The table below lists the density of states near the Fermi level, work function and surface energy of 10 films with (001) faces. All values were calculated with rev-vdW-DF2 in CP2K 2026.2.

| crystal | crystal structure | film | DOS within 0.2 eV of the Fermi level (states/eV per atom) | work function (eV) | surface energy (J/m²) |
|---|---|---|---|---|---|
| PdSn(001) | Pnma | 12.6 Å | 0.49 | 4.354 | 1.09 |
| ZrN(001) | rock salt | 4.6 Å | 0.51 | 2.854 | 1.76 |
| ZrHfN2(001) | I4_1/amd | 6.8 Å | 0.40 | 2.607 | 1.88 |
| Zr2HfN3(001) | I4/mmm | 20.6 Å | 0.34 | 2.371 | 1.89 |
| HfTa2C3(001) | I4/mmm | 13.5 Å | 0.32 | 3.928 | 2.12 |
| VPt2(001) | Immm | 16.8 Å | 1.03 | 5.452 | 2.65 |
| WSi2(001) | I4/mmm | 11.7 Å | 0.52 | 4.668 | 2.70 |
| WMo2(001) | Fmmm | 13.4 Å | 0.79 | 4.720 | 3.11 |
| HfTiN2(001) | Pmmn | 12.5 Å | 0.52 | 3.725 | 3.23 |
| Hf2TaC3(001) | Immm | 14.5 Å | 0.33 | 3.571 | 3.77 |

Looking down the table, you will see that a larger work function mostly comes with a higher density of states near the Fermi level, although not in every case. A case that breaks the pattern is ZrN(001). Its density of states near the Fermi level of 0.51 states/eV per atom is higher than the 0.32 states/eV per atom of HfTa2C3(001), and yet its work function, at 2.854 eV, is smaller than the 3.928 eV of HfTa2C3(001). There is also an exception in ZrHfN2(001) relative to Hf2TaC3(001). Its density of states near the Fermi level of 0.40 states/eV per atom is higher than the 0.33 states/eV per atom of Hf2TaC3(001), but its work function of 2.607 eV is smaller than Hf2TaC3(001)'s 3.571 eV. The work function spans a range from 2.371 eV for Zr2HfN3(001) up to 5.452 eV for VPt2(001), which mark the smallest and largest values in the set.